Density of states near the Fermi level, maximum atomic spin moment and degree of spin polarisation near the Fermi level of crystals that contain manganese

The following table gathers 9 crystals that contain manganese, together with their density of states near the Fermi level, maximum atomic spin moment and degree of spin polarisation near the Fermi level as calculated at the PBE+U level in VASP. The structures entering these calculations come from an earlier relaxation with PBE.

```
crystal              DOS within 0.2 eV of the Fermi level (states/eV per atom)  max. spin moment of an atom (μB)  degree of spin polarisation (%)
Mn3Co2O5 (R-3m)                                                          0.988                             4.536                            37.61
Mn3Fe2O5 (R-3m)                                                          0.368                             4.601                            98.61
Ba2MnCrO6 (P4/mmm)                                                       0.510                             3.481                            92.60
Sc2Mn2N3Cl3 (P-6m2)                                                      0.159                             4.325                            24.01
Mn3Cu2O5 (R-3m)                                                          0.372                             4.421                           100.00
MnO (P4_2/mmc)                                                           0.414                             4.093                            22.19
La2VMnO6 (P4/mmm)                                                        0.298                             4.024                           100.00
Mn2In2N3Cl3 (P-6m2)                                                      0.171                             4.366                            18.10
Ba2MnCoO6 (P4/mmm)                                                       0.621                             3.139                            44.38
```

For this set of crystals, the maximum atomic spin moment neither rises nor falls in any recognisable way with the density of states near the Fermi level. The maximum atomic spin moment ranges from 3.139 μB for Ba2MnCoO6 up to 4.601 μB for Mn3Fe2O5.